Calculated Debye temperature and elastic constant C12 for crystals of three elements

Below you will find Debye temperature and elastic constant C12 of 14 crystals of three elements. The numbers come from Stillinger-Weber calculations run in LAMMPS.

```
crystal    structure  elastic Debye temperature (K)  C12 (GPa)
ZnCd2Te3       I-4m2                            194       26.9
Cd2TeS         I-42d                            238       36.9
HgCdTe2       P6_3mc                            161       32.0
Hg6TeS5         P31m                            189       50.3
Zn2TeS           R3m                            312       85.7
Zn5Te4Se       I-4m2                            228       39.1
Zn2HgS3         P3m1                            267       65.5
ZnHg2Te3       I-4m2                            155       29.7
Zn2HgTe3      P6_3mc                            178       38.8
Zn5Cd2Se7        R3m                            268       45.9
ZnHg5Te6        P31m                            147       34.7
CdZnS2           R3m                            345       51.8
Cd4HgTe5         R3m                            177       30.2
ZnCd3Te4       P-43m                            195       34.8
```

For Debye temperature, the range runs from 147 K for ZnHg5Te6 up to 345 K for CdZnS2. In most cases a higher elastic constant C12 goes along with a higher Debye temperature. Hg6TeS5 and Cd2TeS are a case where it does not hold. Hg6TeS5 has 50.3 GPa for elastic constant C12 and Cd2TeS has 36.9 GPa, yet the Debye temperature of Hg6TeS5 is lower, at 189 K against 238 K. Likewise, ZnHg5Te6 has a higher elastic constant C12 than ZnCd2Te3 (34.7 GPa against 26.9 GPa), but a Debye temperature that is lower (147 K against 194 K). Crystals that contain tellurium (11 of them) average 198 K in Debye temperature, compared with 293 K for the remainder.